For 6 crystals of three elements, the minimum direct gap, effective hole mass and effective electron mass are given in the following table. The values were obtained from calculations with PBE+U in VASP. For the relaxation of the crystal structures, which was done before these calculations, r2SCAN had been used. Unlike the other values, the mean atomic mass is not a calculated result. It is taken from the formula.

| crystal | structure | minimum direct gap (eV) | mean atomic mass (u) | hole mass (mₑ) | electron mass (mₑ) |
|---|---|---|---|---|---|
| MgTiO3 | R3c | 4.144 | 24 | 1.9 | 1.859 |
| CaGa2Se4 | I-4 | 2.305 | 71 | 1.0 | 0.240 |
| ZnGa2Se4 | I-4 | 1.616 | 74 | 0.3 | 0.145 |
| Ga2CdSe4 | I-4 | 1.460 | 81 | 0.3 | 0.142 |
| ZnHgS2 | P6_3mc | 0.525 | 83 | 0.2 | 0.084 |
| Ga2HgSe4 | I-4 | 0.996 | 94 | 0.2 | 0.114 |

When the crystals are compared in pairs, the one with the larger effective hole mass usually also has the larger effective electron mass.